Calculated mean nearest-neighbour distance and electronic permittivity for crystals that contain oxygen

Listed below are 10 crystals that contain oxygen. Their mean nearest-neighbour distance and electronic permittivity were calculated in VASP 6.6.1 with PBE.

| crystal | structure | mean nearest-neighbour distance (Å) | electronic relative permittivity |
|---|---|---|---|
| KBe2BO3F2 | R32 | 1.612 | 2.159 |
| CsBe2BO3F2 | R32 | 1.640 | 2.274 |
| Na2ZrAlBO6 | R3m | 1.784 | 3.237 |
| SiGe3O8 | Cmmm | 1.847 | 4.226 |
| Sr2ScTaO6 | Pmm2 | 2.134 | 4.736 |
| HfTiPb2O6 | R3m | 2.073 | 6.678 |
| HfTiO4 | Pc | 1.924 | 5.851 |
| La2O3 | P6/mmm | 2.465 | 3.673 |
| TiSiO4 | Pmc2_1 | 1.689 | 2.699 |
| YAl2InO6 | R3 | 1.998 | 4.026 |

Electronic permittivity is highest for HfTiPb2O6 (6.678) and lowest for KBe2BO3F2 (2.159). On the whole, the higher the electronic permittivity, the larger the mean nearest-neighbour distance.

An exception is HfTiO4: its electronic permittivity is higher than that of La2O3 (5.851 against 3.673), yet its mean nearest-neighbour distance is smaller (1.924 Å against 2.465 Å). Crystals that contain boron (3 of them) average 2.557 in electronic permittivity, against 4.556 for the others.